## Results for point defects in crystals that contain nitrogen: change in volume per atom and distance to the site's neighbours

The following 18 point defects in crystals that contain nitrogen were calculated with PBEsol in GPAW. The table gives their change in volume per atom and distance to the site's neighbours.

```
crystal     crystal structure                                            defect  change in volume (%)  mean distance to neighbours (Å)
ScInN2                 P4/mmm                        Ge-doped, cell of 32 atoms                 4.902                            2.501
SiGe5N8                   I-4                         S-doped, cell of 28 atoms                 4.687                            2.266
Ge3N4                  P6_3/m                        Ce-doped, cell of 28 atoms                 4.611                            2.142
AlN                  wurtzite                                            25% Zn                 2.568                            1.976
B2PN                      R3m                        Se-doped, cell of 28 atoms                 1.177                            1.983
ZnSiN2                   P3m1                                          11.1% Ag                 0.914                            2.149
AlIn5N6                    R3                                           8.33% O                 0.862                            2.162
Si2Ge3SnN8                 Pm                                          16.7% Al                 0.740                            1.886
ScIn3N4                 Pm-3m                                           6.25% C                 0.540                            2.298
TaN                   WC type  25% Hf, −2.4% biaxial strain in the (0001) plane                 0.507                            2.217
ZrNbN2                   Pmma                                             25% O                 0.363                            2.266
Zr3Hf3N4                   Cm                                             25% O                 0.204                            2.302
AlBN2                   P-4m2    6.25% O, −1% biaxial strain in the (001) plane                 0.125                            1.894
YSc2N3                   Fmmm  25% Zr, −2.25% biaxial strain in the (110) plane                -0.073                            2.263
Ga2AsN                   P3m1                                            25% Ge                -0.903                            2.431
Al3InN4                  P3m1                        Ti-doped, cell of 32 atoms                -1.382                            1.938
KTiCuN2                 P-4m2                                          16.7% Sr                -1.598                            2.760
CuCSN                     R3m                                            25% Co                -3.244                            1.848
```

- The distance to the site's neighbours ranges from 1.848 Å for CuCSN with 25% Co to 2.760 Å for KTiCuN2 with 16.7% Sr.
- The change in volume per atom and the distance to the site's neighbours show no clear relation in this table.
- Splitting the table, the 4 crystals that contain aluminium give a mean distance to the site's neighbours of 1.992 Å and the others a mean of 2.237 Å.